Band gap and effective hole mass of selected crystals of space group I-4m2

The following table summarizes calculated band gap and effective hole mass for 10 crystals of space group I-4m2. The calculations employed LDA as implemented in CP2K 2026.2.

```
crystal   band gap (eV)  hole mass (mₑ)
AlGa4P5            1.41             0.2
Al2InP3            1.44             0.3
Zn4CdTe5           1.21             0.2
Zn2CdS3            1.48             0.3
AlB2As3            0.56             0.2
Zn5TeS4            1.05             0.4
Si2C3              1.12             0.6
Mg2Zn3O5           1.48             0.8
Zn4CdS5            1.69             0.3
Zn3SeS2            1.68             0.3
```

Among the crystals considered, Zn4CdS5 has the largest band gap (1.69 eV), while AlB2As3 has the smallest (0.56 eV). A comparison of the band gap with the effective hole mass yields no discernible pattern across this set. The mean band gap is 1.43 eV for the 6 crystals that contain zinc and 1.13 eV for all others. Calculations at the LDA level generally yield band gaps that are smaller than the experimental values.